We calculated birefringence and minimum direct gap for 13 crystals that contain oxygen with PBE, running Quantum ESPRESSO. The values follow. Mean atomic masses come from the formulas, not from the calculations.

| crystal | structure | birefringence, extraordinary less ordinary index | mean atomic mass (u) | minimum direct gap (eV) |
|---|---|---|---|---|
| SiO2 | P3_121 | 0.01 | 20.0 | 6.0 |
| Mg3ZnO4 | P-43m | 0.00 | 25.3 | 2.7 |
| Na2MoO4 | spinel | 0.00 | 29.4 | 4.4 |
| ZrO2 | fluorite | 0.00 | 41.1 | 3.8 |
| Sr2AlSbO6 | Fm-3m | 0.00 | 42.0 | 1.8 |
| NaLaO2 | R-3m | -0.21 | 48.5 | 2.1 |
| La2TiZnO6 | R-3 | -0.08 | 48.7 | 3.1 |
| SnO2 | Fd-3m | 0.00 | 50.2 | 1.4 |
| BiVO4 | I4_1/amd | 0.35 | 54.0 | 2.7 |
| BaO2 | I4/mmm | 0.05 | 56.4 | 2.3 |
| LaOF | P4/nmm | -0.10 | 58.0 | 4.7 |
| PbSb2O6 | P-31m | -0.06 | 60.7 | 2.3 |
| Ba2YTaO6 | Fm-3m | 0.00 | 64.1 | 3.5 |

Mean atomic mass and birefringence show no clear relation in this table. At the ends of the birefringence range stand NaLaO2, with -0.21, and BiVO4, with 0.35.